## Sheets that contain tin compared by band gap, electron affinity and ionisation energy

The table lists the band gap, electron affinity and ionisation energy of 8 sheets that contain tin. All values were calculated with HSE06@PBE in GPAW. Before these calculations, each structure had been relaxed with rev-vdW-DF2.

| crystal | form | band gap (eV) | electron affinity (eV) | ionisation energy (eV) |
|---|---|---|---|---|
| Sn2BiSb3Te8 | 2 layers | 0.60 | 4.2 | 4.77 |
| Sn2PbO3 | 2 layers | 2.12 | 2.9 | 4.98 |
| GeSnBi4Te8 | single layer | 1.04 | 4.1 | 5.12 |
| GeSnPI | single layer | 1.52 | 3.9 | 5.42 |
| MgSnO2 | 3 layers | 1.92 | 3.5 | 5.44 |
| PtSnSe2S2 | 2 layers | 1.32 | 4.6 | 5.96 |
| HfSnO3 | single layer | 4.76 | 1.4 | 6.19 |
| BaSn2PbF8 | 2 layers | 5.03 | 1.7 | 6.71 |

Sorting by electron affinity roughly sorts by band gap in the opposite direction. The match is not exact. PtSnSe2S2 and Sn2BiSb3Te8 do not fit the tendency. The electron affinity is 4.6 eV for PtSnSe2S2 and 4.2 eV for Sn2BiSb3Te8. The band gap is 1.32 eV for PtSnSe2S2 and 0.60 eV for Sn2BiSb3Te8, so the band gap of PtSnSe2S2 is larger. The largest band gap here is 5.03 eV, for BaSn2PbF8. The smallest is 0.60 eV, for Sn2BiSb3Te8.